**Calculated band gaps for crystals of two elements**

This table lists the band gaps of 9 crystals of two elements, as calculated with r2SCAN in GPAW. The column for mean atomic mass is derived from the formula alone.

| crystal | structure | band gap (eV) | mean atomic mass (u) |
|---|---|---|---|
| BN | P6_3/mmc | 5.0 | 12.41 |
| BN | P1 | 3.3 | 12.41 |
| CaO | rock salt | 4.2 | 28.04 |
| MgSe | zinc blende | 3.4 | 51.64 |
| LaN | wurtzite | 1.5 | 76.46 |
| HgF2 | fluorite | 1.7 | 79.53 |
| InAs | wurtzite | 0.1 | 94.87 |
| CuI | zinc blende | 1.6 | 95.22 |
| PbS | Cmcm | 1.6 | 119.63 |

Crystals with a higher mean atomic mass mostly have a smaller band gap. One exception is PbS: its mean atomic mass is higher than that of InAs (119.63 u against 94.87 u), yet its band gap is larger (1.6 eV against 0.1 eV). Band gap ranges from 0.1 eV for InAs to 5.0 eV for BN (P6_3/mmc).